For 6 point defects in crystals that contain oxygen, the table gives the gap between filled and empty levels and maximum atomic spin moment. These are calculated values, obtained with PBEsol+U in VASP 6.6.1. The geometries used here come from an earlier relaxation with HSE06, not with the method that produced the tabulated values.

```
crystal  crystal structure                      defect  gap between filled and empty levels (eV)  max. spin moment of an atom (μB)
PbTiO3                P4mm  Au-doped, cell of 40 atoms                                      0.00                             0.425
BaMoO4              I4_1/a  Ti-doped, cell of 24 atoms                                      0.15                             0.555
Ni2SiO4             spinel  Pt-doped, cell of 28 atoms                                      0.51                             1.807
In2O3                 R-3c                      25% Cu                                      0.65                             0.901
YTaO4                 C2/c                      25% Mo                                      1.40                             0.842
BiFeO3                 R3c   P-doped, cell of 40 atoms                                      1.83                             4.190
```

Crystals with a larger maximum atomic spin moment tend to have a larger gap between filled and empty levels as well, though the trend has exceptions. Pt-doped Ni2SiO4 runs against this trend. Its maximum atomic spin moment is larger than that of YTaO4 with 25% Mo (1.807 μB against 0.842 μB), yet its gap between filled and empty levels is smaller (0.51 eV against 1.40 eV). The largest maximum atomic spin moment in the table belongs to P-doped BiFeO3, at 4.190 μB. At the other end, Au-doped PbTiO3 has the smallest maximum atomic spin moment, at 0.425 μB.